## Crystals of two elements and their band gaps

Below you will find 7 crystals of two elements. Their band gaps were computed with BEEF-vdW in VASP. The crystal structures had been relaxed with HSE06 before these calculations. The mean atomic mass in the table is not a calculated result. It follows directly from the formula.

\begin{tabular}{lrrr}
\hline
crystal & structure & mean atomic mass (u) & band gap (eV) \\
\hline
SiN2 & Pa-3 & 18.7 & 5.49 \\
SiO2 & P6\_3/mmc & 20.0 & 4.94 \\
Mg3N2 & R-3c & 20.2 & 1.38 \\
TiO2 & P6\_3/mmc & 26.6 & 3.38 \\
GeC & P6\_3mc & 42.3 & 2.33 \\
SnO2 & Pbcn & 50.2 & 1.55 \\
In2S3 & R-3c & 65.2 & 0.59 \\
\hline
\end{tabular}

Crystals with a larger band gap tend to have a lower mean atomic mass, though not in every case. The tendency does not hold for GeC and Mg3N2. The band gap of GeC is 2.33 eV and that of Mg3N2 is 1.38 eV, but the mean atomic mass of GeC (42.3 u) is higher than that of Mg3N2 (20.2 u). SiN2 comes out on top in band gap, at 5.49 eV, while In2S3 sits at the bottom with 0.59 eV.